The band gaps given here for 10 crystals that contain barium were calculated, with LDA as the method and SIESTA as the code. We did not relax the structures with the same method: that step was done with PBEsol. Unlike the other columns, the mean atomic mass is simply worked out from the formula.

| crystal | structure | mean atomic mass (u) | band gap (eV) |
|---|---|---|---|
| BaSc2HfO6 | P4/mmm | 50 | 1.5 |
| BaCuPbO4 | I4mm | 67 | 0.0 |
| BaSrNiAsO6 | F-43m | 45 | 0.0 |
| BaSrTi2O6 | Pmm2 | 42 | 1.9 |
| BaSrZrHfO6 | P4/nmm | 59 | 3.3 |
| BaZrO3 | cubic perovskite | 55 | 3.0 |
| Ba2Sr2Zr3HfO12 | P4mm | 55 | 3.2 |
| Ba2FeWO6 | Fm-3m | 61 | 0.0 |
| BaSrV2O6 | P4/mmm | 42 | 0.0 |
| Ba2SnO4 | I4/mmm | 65 | 2.6 |

Splitting the table helps here: 3 crystals contain zirconium, with a mean band gap of 3.2 eV, while the other crystals average 0.9 eV. The mean atomic mass does not follow the band gap in any clear way in this set.